Calculations with r2SCAN, run in VASP, supply the distance to the site's neighbours and change in volume per atom of the 7 point defects in crystals that contain aluminium in the table.

| crystal | crystal structure | defect | mean distance to neighbours (Å) | change in volume (%) |
|---|---|---|---|---|
| TiNbAl5Cu | P4/mmm | Ta-doped, cell of 32 atoms | 2.83 | −0.01 |
| HfAl2 | P6_3/mmc | Sc-doped, cell of 36 atoms | 3.12 | 0.38 |
| Al2GaIn5N8 | Cm | 20% Ge | 1.97 | −2.32 |
| MnAl2O4 | spinel | Au-doped, cell of 28 atoms | 2.14 | 1.86 |
| Al4In2As3P3 | Cm | 16.7% Si | 2.52 | 0.75 |
| Al4As2PN | Cm | Sb-doped, cell of 32 atoms | 2.56 | 2.48 |
| ScAl2In2N5 | R3m | 25% Cd | 2.22 | 4.53 |

The distance to the site's neighbours ranges from 1.97 Å for Al2GaIn5N8 with 20% Ge to 3.12 Å for Sc-doped HfAl2. Knowing the change in volume per atom of a crystal here tells little about its distance to the site's neighbours. Of the crystals in the table, 3 contain indium. Their mean distance to the site's neighbours is 2.24 Å, against 2.66 Å for the remainder.